Calculated minimum direct gap, ionisation energy and mean nearest-neighbour distance of films that contain indium

All values in the table were calculated with LDA in VASP 6.6.1 and give the minimum direct gap, ionisation energy and mean nearest-neighbour distance of 10 films that contain indium.

```
crystal           crystal structure    film  minimum direct gap (eV)  ionisation energy (eV)  mean nearest-neighbour distance (Å)
InN(10-10)                 wurtzite   6.1 Å                      0.6                    5.43                               2.0493
AlIn2SbAs2(010)                Imm2   8.6 Å                      0.7                    4.87                               2.5738
InAs(110)               zinc blende   8.5 Å                      0.8                    5.08                               2.5977
AlInS3(10-10)              P6_3/mmc   6.8 Å                      1.0                    6.06                               2.3606
GaInSbAs(11-20)                P3m1   8.5 Å                      1.0                    5.05                               2.5322
Al2Ga2InAs5(010)               Imm2   8.1 Å                      1.1                    5.24                               2.4404
GaInAsP(11-20)                  R3m   8.1 Å                      1.3                    5.29                               2.4084
Al2GaInO6(10-10)              P-3m1  10.9 Å                      1.7                    6.16                               1.8784
ScInO3(11-20)                   R3c  10.7 Å                      2.4                    6.84                               2.0334
In2Si2O7(110)                  C2/m  10.3 Å                      2.6                    7.61                               1.7155
```

In the table, the largest minimum direct gap belongs to In2Si2O7(110) (2.6 eV) and the smallest minimum direct gap to InN(10-10) (0.6 eV). Where the ionisation energy is higher, the minimum direct gap is mostly larger as well. Against this tendency, InN(10-10) has a higher ionisation energy than GaInSbAs(11-20) (5.43 eV and 5.05 eV) and still a smaller minimum direct gap (0.6 eV and 1.0 eV). AlInS3(10-10) and GaInAsP(11-20) also run counter to the trend, with ionisation energy values of 6.06 eV and 5.29 eV but minimum direct gap values of 1.0 eV and 1.3 eV, respectively, i.e., a higher ionisation energy but a smaller minimum direct gap for AlInS3(10-10). The 3 crystals that contain oxygen have a mean minimum direct gap of 2.2 eV, the others one of 0.9 eV.